The table lists the density, lattice parameter b and minimum optical phonon frequency of 6 crystals of space group P2/m that contain arsenic, as calculated with PET-MAD-S 1.6 in UPET 0.3.1.

```
crystal,density (g/cm³),b (Å),min. optical phonon at Γ (cm⁻¹)
RuOsAs4,9.560,3.0427,130.71
ZnGaHgAs2,7.639,3.5997,-35.07
Na2LiAs3S6,3.576,3.7715,-362.42
ZnGaAgAs2,6.606,3.7746,-84.95
Al3SbAs2,4.854,3.8214,-58.98
CaZn2AsP,4.258,3.8929,-44.16
```

Of all entries, CaZn2AsP has the largest lattice parameter b, at 3.8929 Å, while RuOsAs4 has the smallest, at 3.0427 Å. Where the density is higher, the lattice parameter b is mostly smaller. One exception is given by Al3SbAs2, whose density (4.854 g/cm³) is higher than that of Na2LiAs3S6 (3.576 g/cm³) while its lattice parameter b (3.8214 Å) is larger than that of Na2LiAs3S6 (3.7715 Å).

Where a phonon frequency in the table is negative, it is imaginary, and the structure is thereby shown not to be stable in this form.